## Table of band gaps for crystals of space group P31m that contain nitrogen

This table holds the band gaps of 10 crystals of space group P31m that contain nitrogen. The numbers come from PBE calculations run in Quantum ESPRESSO. The structures used here come from an earlier relaxation with PBEsol, which is another method. The column with mean atomic mass is not a result of the calculations. It follows directly from the formula.

| crystal | band gap (eV) | mean atomic mass (u) |
|---|---|---|
| Al6P5N | 1.5 | 27.6 |
| Al2GaIn3N6 | 0.8 | 46.0 |
| ScAl3In2N6 | 2.2 | 36.6 |
| ScGa3In2N6 | 1.5 | 47.3 |
| TaNbCN | 0.0 | 75.0 |
| TaWCN | 0.0 | 97.7 |
| AlGa2In3N6 | 0.6 | 49.6 |
| YSc3Ga3In2N9 | 1.9 | 43.8 |
| ScIn2B3N6 | 1.7 | 32.6 |
| TaVCN | 0.0 | 64.5 |

Crystals with a higher mean atomic mass tend to have a smaller band gap. Compare YSc3Ga3In2N9 (mean atomic mass 43.8 u, band gap 1.9 eV) with Al6P5N (mean atomic mass 27.6 u, band gap 1.5 eV). YSc3Ga3In2N9 has the higher mean atomic mass, yet the larger band gap. Group the crystals by whether they contain tantalum. The 3 that do have a mean band gap of 0.0 eV. Those that do not have a mean of 1.5 eV. Band gaps from PBE are usually smaller than measured ones.